# Calculated transverse speed of sound, bulk modulus and volume per atom of crystals that contain platinum

In this table you will find 17 crystals that contain platinum. I computed their transverse speed of sound, bulk modulus and volume per atom with r2SCAN, running GPAW.

<table>
<tr><th>crystal</th><th>structure</th><th>transverse speed of sound (km/s)</th><th>bulk modulus (GPa)</th><th>volume per atom (Å³)</th></tr>
<tr><td>CsRbPtI6</td><td>F-43m</td><td>1.05</td><td>11</td><td>42.061</td></tr>
<tr><td>Rb2PtI6</td><td>Fm-3m</td><td>1.08</td><td>12</td><td>41.015</td></tr>
<tr><td>Rb2PtCl6</td><td>Fm-3m</td><td>1.56</td><td>17</td><td>27.289</td></tr>
<tr><td>K2PtCl6</td><td>Fm-3m</td><td>1.70</td><td>19</td><td>25.677</td></tr>
<tr><td>PtTe2</td><td>Pa-3</td><td>1.66</td><td>98</td><td>24.420</td></tr>
<tr><td>ScPtSb</td><td>half-Heusler</td><td>2.52</td><td>122</td><td>21.394</td></tr>
<tr><td>LaPt2</td><td>cubic Laves</td><td>2.04</td><td>153</td><td>20.049</td></tr>
<tr><td>PtS</td><td>P4_2/mmc</td><td>1.88</td><td>144</td><td>18.650</td></tr>
<tr><td>Nb3Pt</td><td>Pm-3n</td><td>2.76</td><td>216</td><td>17.293</td></tr>
<tr><td>NbPt</td><td>Pmma</td><td>2.71</td><td>243</td><td>16.254</td></tr>
<tr><td>AuPt3</td><td>Cu3Au type</td><td>1.61</td><td>235</td><td>15.971</td></tr>
<tr><td>PtP2</td><td>Pa-3</td><td>3.81</td><td>192</td><td>15.669</td></tr>
<tr><td>MnPt3</td><td>Cu3Au type</td><td>2.26</td><td>222</td><td>15.060</td></tr>
<tr><td>AlPt</td><td>R-3m</td><td>2.22</td><td>189</td><td>14.879</td></tr>
<tr><td>AlPt</td><td>P2_13</td><td>2.55</td><td>202</td><td>14.599</td></tr>
<tr><td>Li2AlPt</td><td>F-43m</td><td>2.39</td><td>90</td><td>13.710</td></tr>
<tr><td>LiPt</td><td>CsCl type</td><td>1.91</td><td>122</td><td>12.706</td></tr>
</table>

- The bulk modulus ranges from 11 GPa for CsRbPtI6 up to 243 GPa for NbPt.
- On the whole, crystals with a higher transverse speed of sound also have a higher bulk modulus, though the rule is not strict.
- Compare ScPtSb and AuPt3. The transverse speed of sound is 2.52 km/s for ScPtSb and 1.61 km/s for AuPt3, the bulk modulus 122 GPa and 235 GPa. Here the crystal with the higher transverse speed of sound has the lower bulk modulus, contrary to the trend.